## Volume per atom, density and maximum atomic spin moment for a set of crystals that contain copper

In the table below, 12 crystals that contain copper are listed together with their volume per atom, density and maximum atomic spin moment, which were calculated with PBE using VASP 6.6.1. The mean atomic mass is determined by the formula alone and does not come from the calculations.

```
crystal             volume per atom (Å³)  mean atomic mass (u)  density (g/cm³)  max. spin moment of an atom (μB)
MgCu2O4 (spinel)                   10.67                 30.77            4.790                             0.877
Cu4SiSnO8 (F-43m)                  10.85                 37.78            5.783                             0.602
Na2CuC2O6 (P2_1/c)                 12.21                 20.87            2.838                             0.573
Cu2SeSO8 (Amm2)                    12.22                 30.51            4.146                             0.640
ZnCdCuO3 (Imm2)                    13.21                 48.22            6.062                             0.588
AlInCo2Cu2 (P-6m2)                 13.50                 64.46            7.928                             1.059
Mn3Cu3Sn2 (P-6m2)                  14.67                 74.11            8.391                             2.645
Mn2FeCuSb2 (R3m)                   17.56                 78.80            7.450                             3.731
MnCu7Bi4 (Amm2)                    18.37                111.31           10.062                             3.404
CeCuAgGe2 (I-4m2)                  19.29                 91.36            7.864                             0.756
GdZnCu (Imm2)                      19.51                 95.39            8.120                             6.839
MnCu2SnSe4 (Amm2)                  24.31                 77.08            5.265                             4.077
```

A larger volume per atom tends to go with a higher mean atomic mass in this table. This does not hold for MnCu2SnSe4 and MnCu7Bi4. The volume per atom of MnCu2SnSe4 is larger (24.31 Å³ against 18.37 Å³), but its mean atomic mass is lower (77.08 u against 111.31 u). Another deviation is observed for Na2CuC2O6 relative to MgCu2O4. The volume per atom of Na2CuC2O6 is larger (12.21 Å³ versus 10.67 Å³), whereas the mean atomic mass of Na2CuC2O6, at 20.87 u, is lower than that of MgCu2O4, at 30.77 u.

Calculations of this kind do not show whether all of these crystals can be made, and some of them exist only on paper.